Here we compare 13 crystals of space group P3m1. For each one the table gives the Young's modulus, mean nearest-neighbour distance and bulk modulus. The values come from SevenNet-0 calculations in SevenNet.

| crystal | Young's modulus (GPa) | mean nearest-neighbour distance (Å) | bulk modulus (GPa) |
|---|---|---|---|
| Co3Ru3WMo | 157 | 2.57 | 290 |
| TiAl2CoNi2 | 115 | 2.46 | 175 |
| Zr3Ni2PdSi3 | 59 | 2.48 | 136 |
| MgCoO2 | 84 | 1.99 | 118 |
| GaCuO2 | 52 | 1.91 | 112 |
| Si5Ge6C | 83 | 2.32 | 71 |
| Si3Ge2Sn | 64 | 2.46 | 62 |
| In3TlP4 | 64 | 2.58 | 54 |
| MgCdSeS | 37 | 2.56 | 45 |
| In3TlAs4 | 39 | 2.68 | 42 |
| ZnCd3Te2Se2 | 31 | 2.68 | 39 |
| GaIn2Sb3 | 34 | 2.79 | 37 |
| In3TlSb4 | 30 | 2.87 | 36 |

The Young's modulus and the bulk modulus tend to rise together. A higher Young's modulus usually goes with a higher bulk modulus. Zr3Ni2PdSi3 has a Young's modulus of 59 GPa and a bulk modulus of 136 GPa. Si5Ge6C has a higher Young's modulus, 83 GPa. Its bulk modulus, 71 GPa, is nonetheless lower. This pair goes against the trend.